# Refractive index at 589 nm, onset of strong absorption, band gap and extinction coefficient at 193 nm of crystals that contain magnesium

Here we give the refractive index at 589 nm, onset of strong absorption, band gap and extinction coefficient at 193 nm for 18 crystals that contain magnesium. These are calculated values, obtained with PBEsol in VASP 6.6.1.

```
crystal              refractive index at 589 nm  onset of absorption above 10 per μm (eV)  band gap (eV)  extinction coefficient at 193 nm
Mg5ZnO6 (P-6m2)                             1.9                                      4.23            2.6                             0.428
Mg5CdO6 (P-6m2)                             2.0                                      4.18            1.7                             0.499
Mg4SeO3 (Pm-3m)                             2.2                                      4.33            3.1                             1.049
Mg3BN3 (P4/mmm)                             2.3                                      3.28            0.1                             1.026
Mg4ZnHgO6 (P-3m1)                           2.4                                      2.19            1.2                             0.678
Mg3ZnS4 (P-43m)                             2.4                                      3.89            2.9                             1.845
MgSe (zinc blende)                          2.5                                      3.80            2.5                             1.516
MgAg2GeSe4 (I-4)                            2.5                                      1.51            0.4                             2.047
Mg3ZnSe2S2 (Pm)                             2.5                                      3.55            2.2                             1.540
Mg2GaAgS4 (I-42m)                           2.7                                      3.13            2.1                             1.632
Mg4Se3O (Pm-3m)                             2.7                                      3.18            1.5                             2.323
Mg4GaInAg2S8 (Amm2)                         2.8                                      2.93            1.8                             1.735
CsMg4AsN2 (P4/mmm)                          3.1                                      2.33            0.3                             2.070
MgP4 (P2_1/c)                               4.0                                      2.08            0.4                             2.835
MgBe3Ge4P8 (C2)                             4.0                                      2.28            0.9                             2.746
MgBeGe2P4 (I-4)                             4.0                                      2.08            1.1                             2.618
Mg2ZnAs2 (P3m1)                             4.7                                      1.77            0.5                             2.464
MgGe2SeS2 (I4/mmm)                          4.9                                      0.93            0.4                             1.967
```

On the whole, the higher the extinction coefficient at 193 nm, the higher the refractive index at 589 nm. The rule does not hold for every pair. Although MgAg2GeSe4 has the higher extinction coefficient at 193 nm (2.047, compared with 1.735 for Mg4GaInAg2S8), its refractive index at 589 nm of 2.5 is lower than the 2.8 of Mg4GaInAg2S8. Mean extinction coefficient at 193 nm: 2.733 for the 3 crystals that contain phosphorus, 1.521 for all others. Mg5ZnO6 and MgP4 mark the lower and upper limits of the extinction coefficient at 193 nm, with 0.428 and 2.835 respectively.